Shear modulus and minimum optical phonon frequency of crystals of space group Cm

The table lists shear modulus and minimum optical phonon frequency for 18 crystals of space group Cm, calculated with PET-OMat-S+D3(BJ) in UPET.

```
crystal       shear modulus (GPa)  min. optical phonon at Γ (cm⁻¹)
Sc5AlGaN7                   138.4                           115.76
LaSc5GaN7                    94.6                            92.67
ZrTi2VO8                     47.1                            84.25
AlGa5As2P4                   46.1                            61.38
Ga5InP6                      44.6                            49.12
AlGa4As4P                    40.6                            62.60
Ga3BSbAs3                    37.5                            38.61
Mo2TeSe3                     34.2                            25.88
AsPTeSe2                     21.8                            43.66
HfSn2SeS5                    21.6                            42.62
HfSn2Se5S                    18.9                            33.31
BiSb3Te3S3                   17.5                            35.22
GeSnSb4Se8                   17.1                            34.63
GaIn3Se3S                    16.9                            43.32
InBi2SbTe6                   15.6                            33.93
GaIn5Te2Se4                  14.8                            33.00
Ga3In3Te4Se2                 13.0                            34.01
Cd5HgTe3Se3                  11.5                            19.73
```

Shear modulus tends to be higher where minimum optical phonon frequency is higher. GaIn3Se3S and Mo2TeSe3 go against this: GaIn3Se3S has the higher minimum optical phonon frequency (43.32 cm⁻¹ against 25.88 cm⁻¹) but the lower shear modulus (16.9 GPa against 34.2 GPa). Of all entries, Sc5AlGaN7 has the highest shear modulus, 138.4 GPa, and Cd5HgTe3Se3 the lowest shear modulus, 11.5 GPa. For the 3 crystals that contain aluminium, mean shear modulus is 75.0 GPa. For all others it is 28.4 GPa.